**Computed formation energy, shear modulus and bulk modulus of selected crystals of space group Pm-3m**

In the table, calculated values of the formation energy, shear modulus and bulk modulus are given for 13 crystals of space group Pm-3m. The calculations were performed with VASP 6.6.1 at the PBEsol level.

```
crystal    formation energy (eV/atom)  shear modulus (GPa)  bulk modulus (GPa)
HgPb3S4                         -0.40                26.94               62.29
Sr4Se3O                         -2.04                32.64               49.71
LuTi3N4                         -1.82               184.24              260.76
GaCu3N                           0.25                33.16              140.71
Al8Pt3Ru5                       -0.88               122.47              220.30
Y3PbS4                          -1.64                42.97               87.56
Y3AlP4                          -1.20                52.87               87.64
ScPb3S4                         -0.73                27.77               65.81
AlFe3H                          -0.21                68.66              202.13
Sc3PbB                          -0.55                70.43               84.87
Sc3PbS4                         -1.42                47.68               89.66
Zr3TiC4                         -0.86               169.70              238.23
Lu3InN                          -1.08                78.44              103.88
```

Within this table, the shear modulus shows no recognisable trend with the formation energy. Of all entries, GaCu3N has the highest formation energy and Sr4Se3O the lowest, with 0.25 eV/atom and -2.04 eV/atom respectively.